Crystals of space group P3m1 compared by volume per atom and density

For 18 crystals of space group P3m1, the volume per atom and density were calculated with PBEsol, using VASP 6.6.1. The results are collected in the table that follows. The mean atomic mass is included for reference. It depends only on the formula and not on any calculation.

| crystal | volume per atom (Å³) | mean atomic mass (u) | density (g/cm³) |
|---|---|---|---|
| MgMnTe2 | 32.0 | 83.61 | 4.34 |
| GaIn4B3Sb8 | 26.9 | 95.97 | 5.92 |
| Zn3Cd2HgSe6 | 25.4 | 91.28 | 5.97 |
| BeSnPbSe3 | 24.8 | 95.31 | 6.38 |
| InCuSe2 | 24.1 | 84.08 | 5.80 |
| YbGeP2 | 23.7 | 76.91 | 5.39 |
| Mg2Cu4Te3S3 | 22.4 | 65.15 | 4.84 |
| Si3Ge5 | 21.6 | 55.93 | 4.30 |
| Al2Pt4P3I3 | 20.5 | 108.99 | 8.84 |
| Si9Ge2C | 18.9 | 34.17 | 3.00 |
| Mn3Cu3BiSb2 | 18.4 | 89.77 | 8.12 |
| InAg2Au2 | 17.9 | 144.90 | 13.47 |
| ScTaP2 | 16.9 | 71.96 | 7.09 |
| ScBP2 | 15.7 | 29.43 | 3.12 |
| AlCoPt | 13.0 | 93.67 | 11.92 |
| MgMnO2 | 12.6 | 27.81 | 3.67 |
| NbRuN | 12.5 | 69.33 | 9.19 |
| Ni3PdSiGe | 11.8 | 63.87 | 8.95 |

Broadly speaking, density and mean atomic mass increase together in this table. The tendency does not hold everywhere. For NbRuN, the density is 9.19 g/cm³, above the 5.92 g/cm³ of GaIn4B3Sb8, but the mean atomic mass of NbRuN, 69.33 u, is lower than that of GaIn4B3Sb8, 95.97 u. The atoms of GaIn4B3Sb8 are heavier than those of NbRuN, yet GaIn4B3Sb8 is the less dense crystal. The reason is its larger volume per atom, 26.9 Å³ compared with 12.5 Å³. Separating out the 3 crystals that contain magnesium gives an average density of 4.28 g/cm³ for this group and 7.16 g/cm³ for all others. The highest density in the table belongs to InAg2Au2 (13.47 g/cm³), the lowest to Si9Ge2C (3.00 g/cm³). Not every crystal in this list is known to be obtainable, and calculations of this sort cannot decide the question. A few exist only on paper.